Below are effective electron mass and band gap for 13 crystals that contain tantalum. These are calculated values, obtained with PBEsol in VASP.

<table>
<tr><th>crystal</th><th>structure</th><th>electron mass (mₑ)</th><th>band gap (eV)</th></tr>
<tr><td>Ba2TaBiS6</td><td>Fm-3m</td><td>0.587</td><td>0.951</td></tr>
<tr><td>Cs3TaNb2O9</td><td>P4mm</td><td>0.474</td><td>1.537</td></tr>
<tr><td>TaNbAg2O6</td><td>R3</td><td>0.602</td><td>1.617</td></tr>
<tr><td>TaCu3SeS3</td><td>R3m</td><td>1.199</td><td>1.773</td></tr>
<tr><td>KLiTa2O6</td><td>Pmm2</td><td>0.461</td><td>2.102</td></tr>
<tr><td>NaTaO3</td><td>P4/mbm</td><td>0.409</td><td>2.257</td></tr>
<tr><td>Sr4Ta2AlGaO12</td><td>P4/m</td><td>1.011</td><td>2.976</td></tr>
<tr><td>YTaO4</td><td>P2_1</td><td>1.387</td><td>3.063</td></tr>
<tr><td>Ta2O5</td><td>C2/c</td><td>1.803</td><td>3.093</td></tr>
<tr><td>Sr2TaGaO6</td><td>P4/mcc</td><td>1.227</td><td>3.201</td></tr>
<tr><td>LuTaSi2O8</td><td>I-4m2</td><td>1.753</td><td>3.530</td></tr>
<tr><td>LuTaO4</td><td>Pnc2</td><td>1.264</td><td>3.609</td></tr>
<tr><td>LiTaO3</td><td>C2/m</td><td>1.293</td><td>4.156</td></tr>
</table>

For Ta2O5 the effective electron mass is 1.803 mₑ, the largest value here. For NaTaO3 it is 0.409 mₑ, the smallest value. A larger band gap tends to go with a larger effective electron mass. This is a tendency, not a strict rule. An exception: NaTaO3 has a larger band gap than Ba2TaBiS6 (2.257 eV against 0.951 eV), yet its effective electron mass of 0.409 mₑ is smaller than the 0.587 mₑ of Ba2TaBiS6.

PBEsol usually gives band gaps smaller than measured values.